Crystals that contain manganese: net spin moment per atom and density

This page collects calculated net spin moment per atom and density for 15 crystals that contain manganese. The calculations used PBE as implemented in VASP.

| crystal | structure | net moment per atom (μB) | density (g/cm³) |
|---|---|---|---|
| LaMnBiAs | I4/mmm | 0.0 | 8.044 |
| Mn2CdO4 | Fddd | 0.0 | 5.499 |
| MnFeCo | Fmm2 | 0.0 | 8.694 |
| Mn3CrTe4 | C2/m | 0.1 | 6.570 |
| TiMnHg2O6 | P4/mmm | 0.3 | 8.647 |
| MnZn3Cd2O6 | P3m1 | 0.4 | 5.633 |
| Mn3Co3S8 | R-3m | 0.4 | 4.574 |
| MnMoCS | P-6m2 | 0.6 | 6.792 |
| MnAlInCu | P4mm | 0.7 | 7.077 |
| Sr2MnFeO6 | Fm-3m | 0.7 | 5.517 |
| MnFeS2O8 | C2/m | 0.8 | 3.434 |
| MnAgAsS3 | Cc | 0.8 | 4.158 |
| MnCoPd2 | Cm | 1.6 | 9.629 |
| Mn3O4 | I4_1/amd | 1.9 | 4.658 |
| MnFe6Pt | Cmmm | 2.2 | 9.942 |

The density varies without a clear pattern when the crystals are ordered by net spin moment per atom. PBE usually gives volumes slightly larger than measured, and so densities slightly too low.